### Calculated densities of states near the Fermi level of crystals of space group Pm-3

The table lists the densities of states near the Fermi level of 8 crystals of space group Pm-3, calculated with LDA in FLEUR. All crystal structures had first been relaxed with PBEsol, and the calculations start from these. The mean atomic mass is simply worked out from the formula, not obtained from the calculations.

```
crystal,DOS within 0.2 eV of the Fermi level (states/eV per atom),mean atomic mass (u)
V6NiSi,1.773,49.05
CoNiMo6,1.287,86.67
CoAgMo6,1.231,92.81
V6NiSn,1.712,60.38
V6GaSi,1.624,50.43
CoPtMo6,1.224,103.71
AlPtMo6,0.518,99.72
CoRhMo6,1.301,92.19
```

The highest density of states near the Fermi level belongs to V6NiSi, at 1.773 states/eV per atom. The lowest density of states near the Fermi level belongs to AlPtMo6, at 0.518 states/eV per atom. On the whole, the mean atomic mass and the density of states near the Fermi level move in opposite directions: where the mean atomic mass is higher, the density of states near the Fermi level is mostly lower. The trend does not hold for V6NiSn and V6GaSi. Although V6NiSn has the higher mean atomic mass, 60.38 u compared with 50.43 u, its density of states near the Fermi level of 1.712 states/eV per atom is higher than that of V6GaSi, 1.624 states/eV per atom. Among the crystals, 5 contain molybdenum. Their mean density of states near the Fermi level is 1.112 states/eV per atom, while the other crystals have a mean of 1.703 states/eV per atom.